### Density and volume per atom of crystals that contain niobium

Below are the density and volume per atom of 8 crystals that contain niobium. None of these numbers are measured. They come from PET-OMat-S calculations done in UPET. The mean atomic mass in the table is not a calculated result. It follows directly from the formula.

\begin{tabular}{lrrrr}
\hline
crystal & structure & density (g/cm³) & mean atomic mass (u) & volume per atom (Å³) \\
\hline
Nb2PtRu & P4/mmm & 12.239 & 120 & 16.3 \\
NbW4Si7Ge3 & Cm & 9.560 & 83 & 14.4 \\
ZrNbRu2Si2 & Pm & 7.908 & 74 & 15.5 \\
TiNbCu2 & P2/m & 7.567 & 67 & 14.7 \\
Zr3HfNbN5 & Imm2 & 8.652 & 62 & 11.8 \\
TaNbV2N4 & Pmm2 & 9.057 & 54 & 9.9 \\
HfNb2VO8 & Pmmm & 6.197 & 45 & 12.1 \\
Li2TaNbO6 & R-3 & 5.817 & 38 & 11.0 \\
\hline
\end{tabular}

- Nb2PtRu has the largest volume per atom, at 16.3 Å³, while TaNbV2N4 has the smallest, at 9.9 Å³.
- The volume per atom and the mean atomic mass broadly move together here. A larger volume per atom usually means a higher mean atomic mass, though not in every case.
- The trend does not hold everywhere. ZrNbRu2Si2 has a larger volume per atom than NbW4Si7Ge3 (15.5 Å³ vs. 14.4 Å³), and still its mean atomic mass (74 u) is lower than that of NbW4Si7Ge3 (83 u).

Calculations of this kind do not tell us whether all of these crystals can actually be made, and some of them exist only on paper.